### Comparison of volume per atom and elastic constant C44 across crystals of space group P-3m1

The table below lists the volume per atom and elastic constant C44 of 18 crystals of space group P-3m1, as calculated with PET-OMat-S in UPET 0.3.1.

```
crystal      volume per atom (Å³)  C44 (GPa)
CaMg2P2                      21.8         43
NiRh2Ge3                     14.3          2
Rb3BrCl2                     33.8         12
LaLuAl2O6                    12.5        116
TaW3N4                       10.5        208
In3CuAu2Sn6                  27.2         11
NbMnSb2                      21.0        104
HfTa2N3                      11.1        162
FeNi2Ir                      12.3         74
AlAgTe2                      25.5          2
Mg3As2                       21.6         23
CoCu2                        11.5         51
CuAgSn2                      21.8         24
Ta2NbC3                      11.3        210
VMo3N4                        9.8        227
Cd2SnTe2Se                   28.3         23
Zn2Al3                       17.7          2
AgAuSn2                      24.1         19
```

On the whole, a higher elastic constant C44 is accompanied by a smaller volume per atom, though some exceptions occur. An exception to this is found in Cd2SnTe2Se and NiRh2Ge3. The elastic constant C44 of Cd2SnTe2Se is higher (23 GPa against 2 GPa), yet its volume per atom is larger, at 28.3 Å³ compared with 14.3 Å³.

The same is observed for AgAuSn2 relative to Zn2Al3: with 19 GPa against 2 GPa, the elastic constant C44 of AgAuSn2 is higher, and yet its volume per atom is larger, at 24.1 Å³ compared with 17.7 Å³. Averaged over the 3 crystals that contain nitrogen, the elastic constant C44 comes to 199 GPa, against 48 GPa for the crystals that do not.